For 8 crystals of space group P-6m2, the minimum direct gaps given here were obtained from calculations with HSE06@PBE, performed in GPAW 26.7.0. The atomic positions and cell shapes were taken from earlier relaxations carried out with PBE+D3(BJ). Of the quantities listed, the mean atomic mass alone is taken from the formula and not from the calculations.

| crystal | mean atomic mass (u) | minimum direct gap (eV) |
|---|---|---|
| In4Se3S | 91.0 | 0.9 |
| ZnPbTe2 | 131.9 | 1.0 |
| GaTe | 98.7 | 1.0 |
| InBAsN | 53.6 | 1.2 |
| Ga4Se3S | 68.5 | 1.5 |
| WMoO4 | 57.3 | 2.1 |
| Al4Se3S | 47.1 | 2.9 |
| AlB3N4 | 14.4 | 4.0 |

The values of the minimum direct gap span the interval between 0.9 eV, found for In4Se3S, and 4.0 eV, found for AlB3N4. The table shows a tendency for the minimum direct gap to decrease as the mean atomic mass increases, such that crystals with a higher mean atomic mass mostly have a smaller minimum direct gap. A counterexample is provided by ZnPbTe2 and In4Se3S. With a mean atomic mass of 131.9 u, ZnPbTe2 exceeds the 91.0 u of In4Se3S in this respect, yet its minimum direct gap is larger: 1.0 eV, as opposed to 0.9 eV for In4Se3S. In the series Al4Se3S 2.9 eV, Ga4Se3S 1.5 eV, In4Se3S 0.9 eV, a single element is replaced by the next one down its group of the periodic table, and the minimum direct gap falls at each step.